# Overview of sheets that contain sulfur with calculated band gap and layer spacing

This table gives calculated values, not measured ones: the band gap and layer spacing of 10 sheets that contain sulfur, obtained with PBE+D3(BJ) in VASP 6.6.1.

| crystal | form | band gap (eV) | layer spacing (Å) |
|---|---|---|---|
| ZnIn2S4 | turned 180°, S over a deeper S | 0.000 | 12.232 |
| ScSbTe2S | 3 layers | 0.000 | 9.670 |
| Sb2TeSeS | parallel, Te over Se | 0.321 | 9.526 |
| BiSbS3 | turned 180°, S over Bi | 0.666 | 9.225 |
| ScGaS3 | parallel, S over Ga | 0.000 | 9.023 |
| CdSnS2 | 2 layers | 0.408 | 7.599 |
| HfTeS | parallel, Te over Hf | 0.000 | 6.370 |
| TaTeS | 3 layers | 0.000 | 6.333 |
| BeSiCS | parallel, S over S | 0.000 | 6.058 |
| W2MoS6 | 2 layers | 1.305 | 6.054 |

The largest layer spacing belongs to ZnIn2S4 (12.232 Å), the smallest to W2MoS6 (6.054 Å). In this table, the layer spacing and the band gap show no clear relation. BeSiCS and W2MoS6 have nearly the same layer spacing (6.058 Å and 6.054 Å) but clearly different values of the band gap (0.000 eV and 1.305 eV). The 3 crystals that contain antimony have a mean layer spacing of 9.474 Å, the others a mean of 7.667 Å.